GPAW 26.7.0 calculations at the PBE+D3(BJ) level gave the change in volume per atom and distance to the site's neighbours of 17 point defects in crystals that contain phosphorus shown in the table.

| crystal | crystal structure | defect | change in volume (%) | mean distance to neighbours (Å) |
|---|---|---|---|---|
| AlBPN | P-6m2 | 11.1% Si | −3.223 | 1.714 |
| BPS4 | I222 | 25% Ge | 0.581 | 2.218 |
| GeP | C2/m | Si-doped, cell of 36 atoms | −0.369 | 2.337 |
| GaP | zinc blende | 12.5% Ge | 0.849 | 2.407 |
| Al2AsP | P-4m2 | Ge-doped, cell of 32 atoms | 0.361 | 2.439 |
| VInP2Br2 | P-6m2 | 12.5% Si | −0.070 | 2.459 |
| GaAlP2 | R3m | As-doped, +4.5% biaxial strain in the (0001) plane, cell of 28 atoms | 0.403 | 2.488 |
| Ga8As7P | Pm | 12.5% Ge | 1.160 | 2.499 |
| AlP | wurtzite | Se-doped, cell of 36 atoms | 0.552 | 2.514 |
| TiPI | P3m1 | Si-doped, cell of 27 atoms | −1.264 | 2.525 |
| TiPBr | Pmmn | Nb-doped, cell of 24 atoms | −0.460 | 2.527 |
| MoPI | P6_3mc | 12.5% Se | −1.165 | 2.545 |
| AlPS4 | P-42c | Sn-doped, cell of 24 atoms | 2.031 | 2.593 |
| Cd2PCl | P3m1 | 16.7% Bi | 5.976 | 2.636 |
| As4P3Cl3 | Pc | Sb-doped, cell of 40 atoms | 0.665 | 2.658 |
| In4As3P | Amm2 | 25% Pb | 5.727 | 2.752 |
| Hf2P3I3 | Pm | 8.33% Se | −2.248 | 2.915 |

Comparing the distance to the site's neighbours with the change in volume per atom for these crystals gives no clear relation. Sn-doped AlPS4 and Cd2PCl with 16.7% Bi differ little in distance to the site's neighbours (2.593 Å against 2.636 Å) but clearly in change in volume per atom (2.031 % against 5.976 %). The mean change in volume per atom is −1.559 % for the 3 crystals that contain iodine and 1.013 % for all other crystals in the table. Cd2PCl with 16.7% Bi has the largest change in volume per atom (5.976 %) and AlBPN with 11.1% Si the smallest (−3.223 %).